# Computed layer spacing, mean nearest-neighbour distance and energy above the bulk, sheets that contain indium

Included here are 7 sheets that contain indium, each with its layer spacing, mean nearest-neighbour distance and energy above the bulk. The calculations were carried out in SevenNet at the SevenNet-0+D3(BJ) level.

| crystal | form | layer spacing (Å) | mean nearest-neighbour distance (Å) | energy above the bulk (J/m²) |
|---|---|---|---|---|
| Ga3InSe4 | 2 layers | 8.206 | 2.49 | 0.304 |
| GaInSeS | 3 layers | 8.078 | 2.50 | 0.300 |
| GaInSe2 | 3 layers | 8.272 | 2.57 | 0.306 |
| In6Se5S | 2 layers | 8.447 | 2.63 | 0.285 |
| In2SeS | 4 layers | 8.346 | 2.60 | 0.290 |
| GaInS2 | 2 layers | 7.951 | 2.44 | 0.292 |
| GaInTe2 | 2 layers | 8.522 | 2.70 | 0.323 |

The values of mean nearest-neighbour distance span from 2.44 Å (GaInS2) up to 2.70 Å (GaInTe2). Crystals with a larger mean nearest-neighbour distance generally also have a larger layer spacing, although the pattern is not without exceptions. One counter-example is GaInSeS, whose mean nearest-neighbour distance of 2.50 Å is larger than the 2.49 Å of Ga3InSe4. Even so, its layer spacing is smaller, at 8.078 Å compared with 8.206 Å.